Gap between filled and empty levels and defect formation energy calculated for point defects in crystals that contain tellurium

Using Quantum ESPRESSO with PBEsol, we calculated the gap between filled and empty levels and defect formation energy of 15 point defects in crystals that contain tellurium. The table summarizes the values.

\begin{tabular}{lrrrr}
\hline
crystal & crystal structure & defect & gap between filled and empty levels (eV) & defect formation energy (eV) \\
\hline
Ge3TeSeS & P3m1 & Se vacancy, cell of 23 atoms & 0.276 & 2.1 \\
Zn3TeSeS & P3m1 & Se vacancy, cell of 23 atoms & 0.415 & 3.4 \\
InTe & I4/mcm & In-on-Te antisite, cell of 32 atoms & 0.000 & 0.8 \\
Pb4Te2SeS & Pmm2 & Pb vacancy (site 3 of 4), cell of 31 atoms & 0.000 & 2.1 \\
TeSe5 & C2 & Se vacancy (site 2 of 3), cell of 35 atoms & 0.000 & 1.1 \\
ZnCd2Te2S & P3m1 & Cd-on-Zn antisite, cell of 24 atoms & 0.206 & 0.1 \\
ZrHfTe2Se2 & P2/m & Se vacancy, cell of 23 atoms & 0.000 & 2.9 \\
Cd2TeS & R3m & Te-on-S antisite (site 1 of 2), cell of 32 atoms & 0.025 & 0.5 \\
NaSbTeSe & R3m & Se-on-Na antisite, cell of 28 atoms & 0.000 & 2.4 \\
Zn2TeS & P3m1 & Te vacancy (site 3 of 3), cell of 35 atoms & 0.290 & 2.4 \\
Te5Se7 & P1 & Te vacancy (site 2 of 5), cell of 35 atoms & 0.217 & 0.8 \\
Pb5TeS4 & I4/m & Te-on-S antisite, cell of 30 atoms & 0.164 & 0.5 \\
MgMnTe2 & P3m1 & Mn-on-Mg antisite (site 3 of 3), cell of 36 atoms & 0.259 & 1.9 \\
GeTe & Cm & Ge-on-Te antisite, −1.6\% biaxial strain in the (10-10) plane, cell of 32 atoms & 0.000 & 1.1 \\
Hg3Te2Se & P3m1 & Hg-on-Te antisite (site 2 of 2), cell of 24 atoms & 0.015 & 1.3 \\
\hline
\end{tabular}

The defect formation energy ranges from 0.1 eV for the Cd-on-Zn antisite in ZnCd2Te2S to 3.4 eV for the Se vacancy in Zn3TeSeS. No consistent pattern links the defect formation energy to the gap between filled and empty levels here. The mean defect formation energy is 2.0 eV for the 8 crystals that contain selenium, and 1.0 eV for all the others. Each defect is neutral, and the pure elements serve as the source and sink for the atoms exchanged.